Here you find 9 crystals of space group Imm2 that contain antimony with their maximum zone-centre phonon frequency without LO shift, lattice parameter a and minimum optical phonon frequency, all calculated with PBEsol using VASP.

| crystal | max. phonon at Γ, no LO shift (cm⁻¹) | a (Å) | min. optical phonon at Γ (cm⁻¹) |
|---|---|---|---|
| Ga3SbAs2 | 261 | 4.12 | 59.86 |
| AlIn4Sb5 | 297 | 4.57 | 34.75 |
| In3SbP2 | 315 | 4.30 | 46.25 |
| GaIn2SbP2 | 345 | 4.21 | 59.09 |
| La2Al2InSb | 351 | 4.46 | -41.87 |
| Ga3SbP2 | 362 | 4.00 | 63.95 |
| Al3SbP2 | 428 | 4.03 | 80.94 |
| InB2Sb2As | 593 | 3.85 | 60.44 |
| B3SbP2 | 791 | 3.35 | 171.93 |

The highest maximum zone-centre phonon frequency without LO shift in the table belongs to B3SbP2 (791 cm⁻¹), the lowest to Ga3SbAs2 (261 cm⁻¹). I see a tendency for lattice parameter a and maximum zone-centre phonon frequency without LO shift to move in opposite directions, with some exceptions. Among the exceptions I count La2Al2InSb and Ga3SbAs2. Here the crystal with the larger lattice parameter a, La2Al2InSb (4.46 Å against 4.12 Å), has the higher maximum zone-centre phonon frequency without LO shift (351 cm⁻¹ against 261 cm⁻¹). The table lists the phonon frequencies. Where one of them is negative, the frequency is in fact imaginary, which shows that this form of the structure is not stable. Calculations of this kind do not tell us whether all of these crystals can be made, and some of them exist only on paper.